## Table of band gap, surface energy and mean nearest-neighbour distance for films with (10-11) faces

For 17 films with (10-11) faces, the band gap, surface energy and mean nearest-neighbour distance were calculated with PBE, using GPAW 26.7.0, and are summarised in the table.

```
crystal          crystal structure    film  band gap (eV)  surface energy (J/m²)  mean nearest-neighbour distance (Å)
Al2O3(10-11)                  R-3c   6.0 Å          4.779                  1.123                                 1.83
Sc2O3(10-11)                  R-3c   8.9 Å          3.545                  1.653                                 2.00
MgSiO3(10-11)                  R-3   7.9 Å          3.124                  1.581                                 1.79
TiO2(10-11)                 P3_121   3.9 Å          2.629                  0.528                                 1.88
ZnSnO3(10-11)                  R-3   8.9 Å          1.268                  1.464                                 2.00
GeO2(10-11)                 P3_221  10.5 Å          0.967                  1.228                                 1.76
In2S3(10-11)                  R-3c  11.0 Å          0.885                  0.296                                 2.51
BaCd2As2(10-11)              P-3m1   7.1 Å          0.674                  0.300                                 2.81
Li3Bi(10-11)              P6_3/mmc  11.2 Å          0.623                  0.609                                 2.73
BaCd2Sb2(10-11)              P-3m1  11.2 Å          0.479                  0.255                                 2.98
Cu(10-11)                      hcp   9.8 Å          0.000                  1.377                                 2.54
SrAg4As2(10-11)               R-3m   3.9 Å          0.000                  0.710                                 2.64
In(10-11)                     R-3m  14.4 Å          0.000                  0.299                                 3.25
LaGa2(10-11)                P6/mmm   5.7 Å          0.000                  0.828                                 2.80
Bi(10-11)                     R-3m   7.5 Å          0.000                  0.239                                 3.12
Zn(10-11)                      hcp   8.3 Å          0.000                  0.676                                 2.62
B6P(10-11)                    R-3m   9.5 Å          0.000                  3.242                                 1.76
```

A similar surface energy does not imply a similar mean nearest-neighbour distance: In2S3(10-11) and In(10-11), with 0.296 J/m² and 0.299 J/m², have a mean nearest-neighbour distance of 2.51 Å and 3.25 Å, respectively. The surface energy and the mean nearest-neighbour distance tend to move in opposite directions, a higher surface energy usually being accompanied by a smaller mean nearest-neighbour distance. An exception is seen for LaGa2(10-11) and In2S3(10-11): LaGa2(10-11) has the higher surface energy of the two (0.828 J/m² against 0.296 J/m²), yet its mean nearest-neighbour distance is larger (2.80 Å against 2.51 Å).